Table of shear modulus and c-axis Drude plasma energy for crystals that contain carbon

For 11 crystals that contain carbon, the shear modulus and c-axis Drude plasma energy listed here were obtained from calculations with PBEsol, carried out in the unnamed plane-wave code.

| crystal | structure | shear modulus (GPa) | c-axis Drude plasma energy (eV) |
|---|---|---|---|
| HfTiAsC | P3m1 | 26.9 | 2.8 |
| AlWAsC | P3m1 | 43.1 | 8.9 |
| HfNbC | R3m | 50.8 | 5.1 |
| V2GaC | R3m | 136.5 | 2.1 |
| NbC | NiAs type | 144.8 | 7.4 |
| Mo2SiC | P-6m2 | 160.8 | 4.6 |
| NbVBC | R3m | 170.8 | 4.3 |
| TaVC2 | P-3m1 | 181.6 | 5.0 |
| TaSiC2 | R-3m | 183.7 | 6.3 |
| HfTi2C3 | I4/mmm | 185.5 | 3.2 |
| TiTaWC3 | I4mm | 218.1 | 3.9 |

Within this set of crystals, the c-axis Drude plasma energy shows no evident dependence on the shear modulus. The highest c-axis Drude plasma energy in the table belongs to AlWAsC (8.9 eV). The lowest is that of V2GaC (2.1 eV). The c-axis Drude plasma energy of TaSiC2 is 6.3 eV, that of HfTi2C3 is 3.2 eV, even though the two crystals hardly differ in shear modulus (183.7 GPa and 185.5 GPa).